**Crystals of space group I-42d: formation energy and maximum atomic spin moment**

Below are formation energy and maximum atomic spin moment of 11 crystals of space group I-42d. All values were calculated with PBE+U in VASP 6.6.1.

| crystal | formation energy (eV/atom) | max. spin moment of an atom (μB) |
|---|---|---|
| Cs2Mn4O9 | -1.65 | 3.0 |
| Rb5CrFe2O6 | -1.58 | 3.6 |
| FeP2F12 | -2.84 | 3.8 |
| Cs2Rb3Fe3O6 | -1.56 | 4.1 |
| Rb4KFe3O6 | -1.57 | 4.1 |
| Cs5MnFe2O6 | -1.54 | 4.3 |
| Rb3K2Mn3O6 | -1.63 | 4.4 |
| MnBi2F12 | -2.36 | 4.7 |
| Eu4SnSb2 | -0.83 | 6.8 |
| LiEu4Sb2 | -0.66 | 6.8 |
| GdGaSn2 | -0.35 | 6.9 |

GdGaSn2 has the highest formation energy at -0.35 eV/atom. FeP2F12 has the lowest formation energy at -2.84 eV/atom. On the whole, maximum atomic spin moment follows formation energy: the higher the formation energy, the larger the maximum atomic spin moment, with exceptions. Compare Cs2Rb3Fe3O6 and MnBi2F12. Cs2Rb3Fe3O6 has a higher formation energy (-1.56 eV/atom vs -2.36 eV/atom), but its maximum atomic spin moment is smaller: 4.1 μB vs 4.7 μB. A further exception is Cs2Mn4O9 versus FeP2F12. Despite the higher formation energy of Cs2Mn4O9, -1.65 eV/atom against -2.84 eV/atom, its maximum atomic spin moment is smaller, 3.0 μB against 3.8 μB.